Calculated values: outward shift of the neighbours and defect formation energy of point defects in crystals that contain indium

The table lists outward shift of the neighbours and defect formation energy for 19 point defects in crystals that contain indium. All values were calculated with SevenNet-0+D3(BJ) in SevenNet.

```
crystal     crystal structure                                                                                              defect  mean outward shift of neighbours (Å)  defect formation energy (eV)
InTe                 P6_3/mmc                                                                 Te-on-In antisite, cell of 32 atoms                                  0.41                         0.606
AlInO3               P6_3/mmc                                                                        In vacancy, cell of 29 atoms                                  0.20                         8.057
AlGa2InO6                  R3                                                                 In-on-Al antisite, cell of 40 atoms                                  0.17                         4.098
GaInAsP                   R3m                                                                 In-on-As antisite, cell of 28 atoms                                  0.12                         1.546
In6As5P                    Cm                                                   In-on-As antisite (site 4 of 5), cell of 36 atoms                                  0.10                         1.333
Al2Ga4InP7                R3m                                                    Ga-on-P antisite (site 4 of 7), cell of 42 atoms                                  0.10                         1.672
InAs              zinc blende                                                                 In-on-As antisite, cell of 32 atoms                                  0.10                         0.917
In2CS                     R3m                                                                         C vacancy, cell of 27 atoms                                  0.07                        −1.928
ScInO3               P6_3/mmc                                                           O vacancy (3-fold site), cell of 29 atoms                                  0.05                         6.449
Sc2InN3                I4/mmm                                                 N vacancy (next to 1 In and 5 Sc), cell of 29 atoms                                  0.01                         4.074
In2SeS                  P-6m2                                                 In vacancy (next to 1 In and 3 S), cell of 31 atoms                                 −0.01                         2.610
Ga2In2SeS3               P3m1                        S-on-Se antisite, +1.5% biaxial strain in the (0001) plane, cell of 32 atoms                                 −0.03                        −0.314
AlInP2                  P-4m2                                                                  P-on-Al antisite, cell of 32 atoms                                 −0.07                         1.656
AlInHgTe4                 I-4                                                                 Al-on-In antisite, cell of 35 atoms                                 −0.17                        −0.222
Ga3In2P3S3               Pmm2                                                          Ga vacancy (next to 4 P), cell of 32 atoms                                 −0.31                         2.553
AlGaInP3                   Cm  P vacancy (next to 1 Al, 1 Ga and 2 In), +1.6% biaxial strain in the (100) plane, cell of 35 atoms                                 −0.32                         2.414
In2AsP                   P3m1                                                                         P vacancy, cell of 35 atoms                                 −0.45                         1.546
AlIn2SbAs2               P3m1                                                                        Sb vacancy, cell of 23 atoms                                 −0.49                         1.002
GaInSeS                  P3m1                                                 In vacancy (next to 1 In and 3 S), cell of 47 atoms                                 −0.77                         1.848
```

The defect formation energy is highest for the In vacancy in AlInO3 (8.057 eV) and lowest for the C vacancy in In2CS (−1.928 eV). Sorting these crystals by defect formation energy gives no clear order in outward shift of the neighbours. The 3 crystals that contain oxygen have a mean defect formation energy of 6.201 eV. The rest average 1.332 eV.

Defect energies are for neutral defects. Atoms are taken from or given to the pure elements.